Calculated distance to the site's neighbours and change in volume per atom for point defects in crystals that contain copper

We calculated the distance to the site's neighbours and change in volume per atom of 16 point defects in crystals that contain copper with PET-MAD-S 1.6+D3(BJ), using UPET. The results are shown in the table below.

<table>
<tr><th>crystal</th><th>crystal structure</th><th>defect</th><th>mean distance to neighbours (Å)</th><th>change in volume (%)</th></tr>
<tr><td>CuAuO</td><td>Cmme</td><td>Zn-doped, cell of 24 atoms</td><td>1.87</td><td>−1.8</td></tr>
<tr><td>CdCu2GeS4</td><td>Pmn2_1</td><td>Ga-doped, cell of 32 atoms</td><td>2.33</td><td>−1.4</td></tr>
<tr><td>Cu2HgGeS4</td><td>I-42m</td><td>Ga-doped, cell of 32 atoms</td><td>2.35</td><td>−1.3</td></tr>
<tr><td>Cu2ZnSnS4</td><td>I-4</td><td>12.5% Si</td><td>2.16</td><td>−1.3</td></tr>
<tr><td>LiCu3I4</td><td>P-43m</td><td>Br-doped, cell of 32 atoms</td><td>2.49</td><td>−1.1</td></tr>
<tr><td>CdCu2SnSe4</td><td>I-42m</td><td>P-doped, cell of 32 atoms</td><td>2.35</td><td>−1.0</td></tr>
<tr><td>CuInS2</td><td>I-42d</td><td>P-doped, cell of 32 atoms</td><td>2.34</td><td>0.2</td></tr>
<tr><td>In3CuP2Te2</td><td>P-4m2</td><td>Si-doped, cell of 32 atoms</td><td>2.53</td><td>0.4</td></tr>
<tr><td>GaCuTe2</td><td>I-42d</td><td>Ge-doped, cell of 32 atoms</td><td>2.68</td><td>0.5</td></tr>
<tr><td>GaCuSe2</td><td>I-42d</td><td>Zn-doped, cell of 40 atoms</td><td>2.45</td><td>0.6</td></tr>
<tr><td>InCuTe2</td><td>I-42d</td><td>Zn-doped, cell of 32 atoms</td><td>2.65</td><td>1.0</td></tr>
<tr><td>GaInCu2Se4</td><td>I-4</td><td>Sn-doped, cell of 32 atoms</td><td>2.61</td><td>1.8</td></tr>
<tr><td>InCuGeS4</td><td>I-4</td><td>Pb-doped, cell of 35 atoms</td><td>2.75</td><td>2.0</td></tr>
<tr><td>Cu3PSe4</td><td>Pmn2_1</td><td>Cd-doped, cell of 32 atoms</td><td>2.64</td><td>2.3</td></tr>
<tr><td>CuBiSCl2</td><td>Cmcm</td><td>25% Zn</td><td>2.34</td><td>2.9</td></tr>
<tr><td>ZnCu2GeSe2S2</td><td>Pmn2_1</td><td>12.5% I</td><td>2.70</td><td>3.2</td></tr>
</table>

The change in volume per atom and the distance to the site's neighbours tend to go together here. In most cases, a crystal whose change in volume per atom is larger also has a distance to the site's neighbours that is larger, although there can be exceptions. One exception is given by CuBiSCl2 with 25% Zn and Ge-doped GaCuTe2, with values of change in volume per atom of 2.9 % and 0.5 % and values of distance to the site's neighbours of 2.34 Å and 2.68 Å. Here the crystal with the larger change in volume per atom, CuBiSCl2 with 25% Zn, has the smaller distance to the site's neighbours. We can split the table into two groups. The 3 crystals that contain tellurium have an average distance to the site's neighbours of 2.62 Å, and the other crystals average 2.41 Å.